We calculated the distance to the site's neighbours and change in volume per atom of 10 point defects in crystals that contain germanium with SevenNet-0, using SevenNet. The table shows the results.

| crystal | crystal structure | defect | mean distance to neighbours (Å) | change in volume (%) |
|---|---|---|---|---|
| Si2GeO6 | C2 | Ga-doped, cell of 36 atoms | 1.84 | 1.44 |
| MgGeN2 | R3m | C-doped, cell of 64 atoms | 1.86 | 0.29 |
| Mg2SiGeO6 | R3 | Al-doped, cell of 40 atoms | 1.92 | 1.35 |
| Si3Ge3N8 | Pm | 12.5% O | 1.94 | 2.62 |
| GeO2 | P4_2/mnm | F-doped, cell of 24 atoms | 2.09 | 2.41 |
| Ge3N4 | P6_3/m | 16.7% Ag | 2.09 | 3.31 |
| Pt4Si3Ge | Pm | As-doped, cell of 32 atoms | 2.71 | 1.34 |
| SiGeSn2 | R3m | 25% Sb | 2.74 | 4.72 |
| Hf8Al3Ge | P422 | Zn-doped, cell of 24 atoms | 2.80 | −0.73 |
| Ti3GeC2 | P6_3/mmc | Sn-doped, cell of 48 atoms | 2.98 | 1.18 |

Sn-doped Ti3GeC2 has the largest distance to the site's neighbours in the table, 2.98 Å, and Ga-doped Si2GeO6 has the smallest, 1.84 Å. The change in volume per atom does not follow the distance to the site's neighbours in any clear way for these crystals. The distance to the site's neighbours is almost equal for As-doped Pt4Si3Ge and SiGeSn2 with 25% Sb, at 2.71 Å and 2.74 Å, while the change in volume per atom differs clearly, at 1.34 % and 4.72 %.